Computed values of minimum direct gap and electron affinity for films that contain silicon

The following values of minimum direct gap and electron affinity were computed for 9 films that contain silicon. All calculations were performed with PBE0@PBE in GPAW. The geometries were taken from an earlier relaxation carried out with LDA.

| crystal | crystal structure | film | minimum direct gap (eV) | electron affinity (eV) |
|---|---|---|---|---|
| SiO2(110) | – | 12 Å, O at the surface | 6.7 | 2.998 |
| Si4SeO7(110) | – | 12 Å, Se at the surface | 4.6 | 3.243 |
| SiS2(110) | I-42d | 5.7 Å | 3.9 | 3.834 |
| SiGeO4(001) | P-42_1m | 11.1 Å | 3.8 | 4.316 |
| Si4SO7(110) | – | 12 Å, S at the surface | 5.3 | 3.123 |
| Si2GeN4(010) | P2_1/m | 5.9 Å | 3.7 | 3.650 |
| SnSiO4(010) | Cmmm | 9.6 Å | 4.1 | 4.613 |
| SiC(110) | zinc blende | 9.2 Å, H-capped | 3.6 | 2.468 |
| Si3Ge(11-20) | P3m1 | 5.8 Å, H-capped | 3.8 | 2.365 |

The minimum direct gap and the electron affinity appear to vary independently of each other in this set. At one end of the range lies SnSiO4(010), whose electron affinity of 4.613 eV is the largest in the table. At the other end lies Si3Ge(11-20), with 2.365 eV.